Tabulated maximum atomic spin moment and band gap on the k-point mesh of crystals that contain caesium

For 10 crystals that contain caesium, the maximum atomic spin moment and band gap on the k-point mesh were calculated with r2SCAN in VASP 6.6.1. The results are given in the following table. The geometries were taken from an earlier relaxation with PBE+U. Gaps under 0.1 eV are given as zero. The mean atomic mass is not a calculated result. It follows directly from the chemical formula.

| crystal | max. spin moment of an atom (μB) | mean atomic mass (u) | gap on the k-point mesh (eV) |
|---|---|---|---|
| CsMnFeF6 (Imma) | 4.54 | 40 | 0.25 |
| CsVMo2O8 (C2/m) | 1.75 | 42 | 0.79 |
| CsCrSiO4 (Pnma) | 2.78 | 40 | 0.80 |
| Cs2NiGe2O6 (C222_1) | 1.65 | 51 | 0.90 |
| Cs5KFe2O5 (Cm) | 3.50 | 69 | 1.76 |
| CsVWO6 (Imma) | 0.00 | 52 | 1.78 |
| Cs2LiFe3F12 (C2/m) | 4.28 | 37 | 1.80 |
| CsCoP3O9 (P1) | 2.75 | 31 | 1.80 |
| Cs4FeGe2O7 (P-1) | 3.64 | 60 | 1.85 |
| CsRb2Co2F7 (Fmmm) | 2.74 | 46 | 1.88 |

The values of band gap on the k-point mesh do not follow those of mean atomic mass in any recognizable pattern here. The band gap on the k-point mesh ranges from 0.25 eV for CsMnFeF6 to 1.88 eV for CsRb2Co2F7.